Calculated values (PBEsol, GPAW) of the mean nearest-neighbour distance and density are tabulated for 9 crystals that contain indium.

| crystal | mean nearest-neighbour distance (Å) | density (g/cm³) |
|---|---|---|
| Sc3In2N5 (C2/m) | 2.2306 | 6.2 |
| Nb4InC3 (P6_3/mmc) | 2.2866 | 8.2 |
| Ga3In2As5 (C2) | 2.4981 | 5.4 |
| In2BBi2P (I-4m2) | 2.5008 | 7.0 |
| InPt5P (P4/mmm) | 2.5348 | 17.1 |
| La2In3Pt3 (Amm2) | 2.8740 | 11.2 |
| In4Ag3Au (P3m1) | 2.8741 | 10.0 |
| In2BrF (P4/mmm) | 3.0541 | 4.7 |
| GaIn2 (CdI2 type) | 3.1193 | 7.2 |

InPt5P has the highest density (17.1 g/cm³) and In2BrF the lowest density (4.7 g/cm³). No tendency linking the mean nearest-neighbour distance to the density can be made out from these values.